Computed volume per atom and density for crystals that contain nitrogen

Below are calculated values for 17 crystals that contain nitrogen. The table gives the volume per atom and density, computed with r2SCAN in VASP 6.6.1.

\begin{tabular}{lrrr}
\hline
crystal & structure & volume per atom (Å³) & density (g/cm³) \\
\hline
TaV2N3 & Cm & 9.4 & 9.6 \\
Sc2Al3B3N8 & Pm & 9.5 & 3.4 \\
Ga5B2N7 & R3m & 9.9 & 5.6 \\
B2AsN & Pm & 10.2 & 4.5 \\
MgZn3C4N8 & R-3m & 10.7 & 3.7 \\
NaNbN2 & R-3m & 11.9 & 5.0 \\
YAl2Ga3N6 & P-4m2 & 12.0 & 5.0 \\
Si6Ge3Sn3N16 & P1 & 12.3 & 4.7 \\
AlGa3TlN5 & R3m & 12.3 & 6.9 \\
ZrHf2C2N & C2/m & 12.3 & 10.9 \\
Al2Ga2AsN3 & Cm & 13.5 & 4.8 \\
Zr3Hf3S2N6O & Cm & 13.5 & 8.0 \\
Nb2N & CdI2 type & 13.7 & 8.1 \\
ScIn3N4 & P-43m & 15.4 & 6.0 \\
NaSnN & P6\_3mc & 17.4 & 4.9 \\
GaInSbN & Pmm2 & 21.0 & 6.3 \\
Ca2N & R-3m & 24.1 & 2.2 \\
\hline
\end{tabular}

In this table, the volume per atom and the density show no clear relation. Density is the mean atomic mass divided by the volume per atom. With mass in u and volume in Å³, multiply by 1.6605 to get g/cm³. TaV2N3 and Sc2Al3B3N8 are close in volume per atom, at 9.4 Å³ and 9.5 Å³. In density they are far apart, at 9.6 g/cm³ and 3.4 g/cm³.